For 10 crystals of space group P6_3/mmc the band gaps were computed with r2SCAN, using GPAW, and the results are listed below. Before these calculations, the structures had been relaxed with a different method, PBEsol. Keep in mind that the average atomic mass is simply worked out from the formula and involves no calculation of the crystal.

```
crystal	band gap (eV)	mean atomic mass (u)
SiO2	6.1	20
ScN	0.8	29
GeO2	3.6	35
SnO2	2.4	50
GaFe3	0.0	59
AlSb	0.0	74
Rb3As	0.2	83
BaNiSe3	0.0	87
HfC	0.0	95
CoIrGe	0.0	108
```

The series SiO2 6.1 eV, GeO2 3.6 eV, SnO2 2.4 eV changes one element down a group, and the band gap decreases each time. If you compare mean atomic masses and band gaps, the crystals with the higher mean atomic masses mostly have the smaller band gaps. The trend does not hold everywhere. Rb3As has a higher mean atomic mass than GaFe3 (83 u vs. 59 u), and still its band gap (0.2 eV) is larger than that of GaFe3 (0.0 eV). If you take only the 3 crystals that contain oxygen, their mean band gap is 4.0 eV. For the others it is 0.1 eV.